The table lists minimum direct gap and mean nearest-neighbour distance for 7 films that contain selenium. All values were obtained from PBE+D4 calculations in CP2K 2026.2.

| crystal | crystal structure | film | minimum direct gap (eV) | mean nearest-neighbour distance (Å) |
|---|---|---|---|---|
| Cd3TeSe2(110) | – | 13 Å, Te at the surface | 0.92 | 2.656 |
| CdSe(10-10) | wurtzite | 7.5 Å | 1.40 | 2.607 |
| Cd3Se2S(110) | – | 13 Å, S at the surface | 1.14 | 2.578 |
| Cd2HgSeS2(11-20) | P3m1 | 6.3 Å | 1.37 | 2.536 |
| Li2In2SeS3(11-20) | – | 8 Å, Se at the surface | 2.25 | 2.477 |
| Li4SeS(11-20) | R-3m | 10.4 Å | 3.16 | 2.446 |
| Bi2SeO2(101) | I4/mmm | 11.2 Å | 1.40 | 2.381 |

Crystals with a larger minimum direct gap tend to have a smaller mean nearest-neighbour distance. Compared with Cd2HgSeS2(11-20), CdSe(10-10) has a larger minimum direct gap (1.40 eV versus 1.37 eV) and yet a larger mean nearest-neighbour distance (2.607 Å versus 2.536 Å).